Aluminium vacancies: outward shift of the neighbours, maximum gap near the Fermi level and maximum shift of a host atom

The following table gives the calculated outward shift of the neighbours, maximum gap near the Fermi level and maximum shift of a host atom for each of 9 aluminium vacancies. All values were obtained with LDA in GPAW.

```json
[
  {"crystal": "LiAlSe2", "crystal structure": "R-3m", "defect": "Al vacancy, cell of 27 atoms", "mean outward shift of neighbours (Å)": 0.08, "max. gap near the Fermi level (eV)": 1.5, "max. shift of a host atom (Å)": 0.08},
  {"crystal": "Al2GaInS6", "crystal structure": "R3", "defect": "Al vacancy (site 2 of 2), cell of 29 atoms", "mean outward shift of neighbours (Å)": 0.04, "max. gap near the Fermi level (eV)": 1.3, "max. shift of a host atom (Å)": 0.29},
  {"crystal": "Al4Ga2As3P3", "crystal structure": "Pm", "defect": "Al vacancy (site 2 of 4), cell of 23 atoms", "mean outward shift of neighbours (Å)": -0.18, "max. gap near the Fermi level (eV)": 1.0, "max. shift of a host atom (Å)": 0.29},
  {"crystal": "Al2Ga2InAs5", "crystal structure": "Imm2", "defect": "Al vacancy (site 2 of 2), cell of 29 atoms", "mean outward shift of neighbours (Å)": -0.27, "max. gap near the Fermi level (eV)": 0.5, "max. shift of a host atom (Å)": 0.36},
  {"crystal": "AlAs", "crystal structure": "wurtzite", "defect": "Al vacancy, cell of 47 atoms", "mean outward shift of neighbours (Å)": -0.27, "max. gap near the Fermi level (eV)": 1.4, "max. shift of a host atom (Å)": 0.31},
  {"crystal": "Al6As5P", "crystal structure": "P3m1", "defect": "Al vacancy (site 1 of 6), cell of 35 atoms", "mean outward shift of neighbours (Å)": -0.28, "max. gap near the Fermi level (eV)": 0.7, "max. shift of a host atom (Å)": 0.30},
  {"crystal": "Al3As2P", "crystal structure": "I-4m2", "defect": "Al vacancy (next to 4 As), cell of 29 atoms", "mean outward shift of neighbours (Å)": -0.29, "max. gap near the Fermi level (eV)": 1.1, "max. shift of a host atom (Å)": 0.30},
  {"crystal": "Al3Ga4As7", "crystal structure": "Cm", "defect": "Al vacancy (site 1 of 3), cell of 27 atoms", "mean outward shift of neighbours (Å)": -0.30, "max. gap near the Fermi level (eV)": 0.8, "max. shift of a host atom (Å)": 0.39},
  {"crystal": "Al2BiSb", "crystal structure": "P-4m2", "defect": "Al vacancy, cell of 31 atoms", "mean outward shift of neighbours (Å)": -0.40, "max. gap near the Fermi level (eV)": 0.5, "max. shift of a host atom (Å)": 0.48}
]
```

- Among these crystals, the Al vacancy in Al2BiSb has the largest maximum shift of a host atom and the Al vacancy in LiAlSe2 the smallest.
- A general tendency may be observed here: the larger the outward shift of the neighbours, the smaller, as a rule, the maximum shift of a host atom.
- Consider, as a counterexample, the Al vacancy in Al2Ga2InAs5 and the Al vacancy in Al3As2P. The outward shift of the neighbours is −0.27 Å for the Al vacancy in Al2Ga2InAs5 and −0.29 Å for the Al vacancy in Al3As2P, whereas the maximum shift of a host atom is 0.36 Å and 0.30 Å, so the maximum shift of a host atom of the Al vacancy in Al2Ga2InAs5 is larger despite its larger outward shift of the neighbours.